Density of states near the Fermi level, defect formation energy and outward shift of the neighbours of tungsten vacancies in crystals that contain molybdenum

Listed: 11 tungsten vacancies in crystals that contain molybdenum, with their density of states near the Fermi level, defect formation energy and outward shift of the neighbours from PBE calculations in VASP 6.6.1.

```
crystal     crystal structure                                                               defect  DOS within 0.4 eV of the Fermi level (states/eV per atom)  defect formation energy (eV)  mean outward shift of neighbours (Å)
W3MoSi8                  Cmmm                            W vacancy (site 2 of 2), cell of 35 atoms                                                      0.135                         3.042                                 −0.04
W2MoSi6                  C2/m                                          W vacancy, cell of 26 atoms                                                      0.153                         3.135                                 −0.06
W2MoSi4Ge2                 Cm                  W vacancy (next to 5 Ge and 5 Si), cell of 26 atoms                                                      0.189                         2.123                                 −0.05
W3MoB8                   P3m1                            W vacancy (site 2 of 3), cell of 47 atoms                                                      0.279                         2.212                                 −0.05
WMoAsP3                    Cm                                          W vacancy, cell of 35 atoms                                                      0.345                         1.877                                 −0.04
Ta2WMoN4                P-6m2                                          W vacancy, cell of 31 atoms                                                      0.369                         1.345                                  0.06
WMo3N4                  P-3m1                                          W vacancy, cell of 31 atoms                                                      0.397                        −0.852                                  0.00
W4MoN5                  P-6m2                            W vacancy (site 1 of 2), cell of 39 atoms                                                      0.404                        −2.732                                  0.01
W3MoN4                     Cm                            W vacancy (site 2 of 3), cell of 23 atoms                                                      0.421                        −2.266                                  0.07
WMoN2                   P-6m2  W vacancy, +1% biaxial strain in the (0001) plane, cell of 35 atoms                                                      0.479                        −1.770                                  0.08
W2Mo                    P-3m1                                          W vacancy, cell of 26 atoms                                                      0.555                         3.147                                 −0.01
```

The largest outward shift of the neighbours belongs to the W vacancy in WMoN2, at 0.08 Å. The smallest belongs to the W vacancy in W2MoSi6, at −0.06 Å. Crystals with a higher density of states near the Fermi level mostly have a larger outward shift of the neighbours as well. The W vacancy in W2Mo and the W vacancy in Ta2WMoN4 go against this. The W vacancy in W2Mo has the higher density of states near the Fermi level (0.555 states/eV per atom against 0.369 states/eV per atom), yet its outward shift of the neighbours is smaller: −0.01 Å against 0.06 Å. Another exception follows from the values. Density of states near the Fermi level: the W vacancy in W2MoSi4Ge2 0.189 states/eV per atom, the W vacancy in W3MoSi8 0.135 states/eV per atom. Outward shift of the neighbours: the W vacancy in W2MoSi4Ge2 −0.05 Å, the W vacancy in W3MoSi8 −0.04 Å. Thus the W vacancy in W2MoSi4Ge2 has the higher density of states near the Fermi level of the two, while its outward shift of the neighbours is smaller. The 5 crystals that contain nitrogen have a mean outward shift of the neighbours of 0.04 Å, the others one of −0.04 Å. Defect energies are given for neutral defects, with atoms exchanged with the pure elements.